# Band gap, volume per atom, formation energy and effective hole mass of crystals that contain oxygen

Using LDA in SIESTA 5.4.2, band gap, volume per atom, formation energy and effective hole mass were calculated for 16 crystals that contain oxygen, and the table gives the results.

| crystal | structure | band gap (eV) | volume per atom (Å³) | formation energy (eV/atom) | hole mass (mₑ) |
|---|---|---|---|---|---|
| Cr2CuAgO4 | C2/m | 0.4 | 10.9 | −1.5785 | 1.09 |
| Mg2Zn5CdO8 | Cm | 1.0 | 11.9 | −1.9985 | 0.78 |
| Mg2ZnCdO4 | Pm | 1.5 | 12.6 | −2.2024 | 1.04 |
| Mg2Zn3O5 | R3m | 1.6 | 11.5 | −2.2409 | 0.83 |
| AlGa6InO12 | P1 | 2.2 | 10.6 | −2.2563 | 3.34 |
| YTlO3 | R32 | 1.1 | 14.2 | −2.5339 | 2.13 |
| Rb2NbVO6 | Fm-3m | 0.6 | 11.9 | −2.6924 | 1.36 |
| MgZnW2O8 | P2 | 3.1 | 10.6 | −2.7116 | 2.14 |
| Sr3Ga2Cl2O5 | I4/mmm | 2.0 | 14.6 | −2.8472 | 1.47 |
| Mg4SiSnO8 | P3m1 | 3.0 | 11.0 | −2.8503 | 3.32 |
| BaTaNO2 | P4mm | 0.6 | 13.5 | −2.9021 | 0.47 |
| Ti4Pb2ClO9F | Cm | 2.2 | 13.1 | −3.0077 | 3.31 |
| Li2TaNbO6 | R-3 | 2.8 | 10.3 | −3.1401 | 1.58 |
| CaZrTiPbO6 | I-4 | 2.6 | 12.2 | −3.2624 | 1.22 |
| SrCaO2 | Pnma | 3.1 | 15.0 | −3.2835 | 1.22 |
| YTaO4 | P2/c | 3.9 | 11.7 | −3.7484 | 1.80 |

At the top of the range, YTaO4 reaches a band gap of 3.9 eV. At the bottom stands Cr2CuAgO4 with 0.4 eV. Crystals with a larger band gap mostly have a lower formation energy, though not without exceptions. AlGa6InO12 runs against this: its band gap is larger than that of BaTaNO2 (2.2 eV against 0.6 eV), yet its formation energy, −2.2563 eV/atom, is higher than the −2.9021 eV/atom of BaTaNO2. Comparing MgZnW2O8 with Ti4Pb2ClO9F gives a further exception: the band gap is larger for MgZnW2O8 (3.1 eV) than for Ti4Pb2ClO9F (2.2 eV), but the formation energy is higher for MgZnW2O8 (−2.7116 eV/atom) than for Ti4Pb2ClO9F (−3.0077 eV/atom).